## Crystals that contain aluminium: mean nearest-neighbour distance and band gap

The table below lists the mean nearest-neighbour distance and band gap of 12 crystals that contain aluminium. All values were calculated with PBEsol in Quantum ESPRESSO 7.5.

```
crystal      structure  mean nearest-neighbour distance (Å)  band gap (eV)
AlGaF6             R-3                               1.8249          6.080
KHf2AlO6          Amm2                               1.9580          3.092
ZnAlGa3CdO8        R3m                               1.9659          2.272
Sc2AlB5N8           Cm                               1.5681          1.939
Sc2Al2InN5        C2/c                               2.0982          1.511
Y2AlGaN4          Cmmm                               2.0968          0.599
AlGa3In4N8         P-4                               1.9916          0.567
MgHf4Al6Au        C2/m                               2.7731          0.000
AlPtW6            Pm-3                               2.5333          0.000
Al3Ru2        P6_3/mmc                               2.4377          0.000
AlGa5SbP5         P3m1                               2.3795          0.000
LaAl2Pb2         P-3m1                               2.9246          0.000
```

In most cases, a larger mean nearest-neighbour distance was accompanied by a smaller band gap. This did not hold for KHf2AlO6 and Sc2AlB5N8. The mean nearest-neighbour distance of KHf2AlO6, 1.9580 Å, exceeded that of Sc2AlB5N8, 1.5681 Å, but the band gap of KHf2AlO6 was larger, at 3.092 eV against 1.939 eV. The mean nearest-neighbour distance was almost equal for KHf2AlO6 (1.9580 Å) and AlGa3In4N8 (1.9916 Å), whereas the band gap was 3.092 eV for the former and 0.567 eV for the latter. As is usual for PBEsol, the calculated band gaps were expected to lie below measured values. The calculations themselves did not show that all the crystals were attainable, and some were known only as theoretical structures.